Computed band gaps of crystals that contain hafnium

This table gives the band gaps of 9 crystals that contain hafnium. The values come from HSE03 calculations run in VASP 6.6.1. The structures used here come from an earlier relaxation with PBE+D3(BJ). The mean atomic mass is not a result of the calculations. It follows from the formula.

\begin{tabular}{lrr}
\hline
crystal & mean atomic mass (u) & band gap (eV) \\
\hline
HfSnSe2S2 (P2/m) & 87 & 0.000 \\
HfPtSe4 (P2/m) & 115 & 0.377 \\
Hf2BrN2Cl (R3m) & 83 & 2.785 \\
HfSe2 (Pa-3) & 112 & 0.418 \\
HfSnSe2S2 (Pm) & 87 & 0.000 \\
ZrHfSe4 (P2\_1/m) & 98 & 0.585 \\
HfTe2 (CdI2 type) & 145 & 0.000 \\
HfMoS4 (P-6m2) & 67 & 0.000 \\
HfNCl (Pmmn) & 76 & 3.031 \\
\hline
\end{tabular}

These data show no clear dependence of the band gap on the mean atomic mass. The mean band gap is 0.000 eV for the 3 crystals that contain sulfur. It is 1.199 eV for the remaining crystals.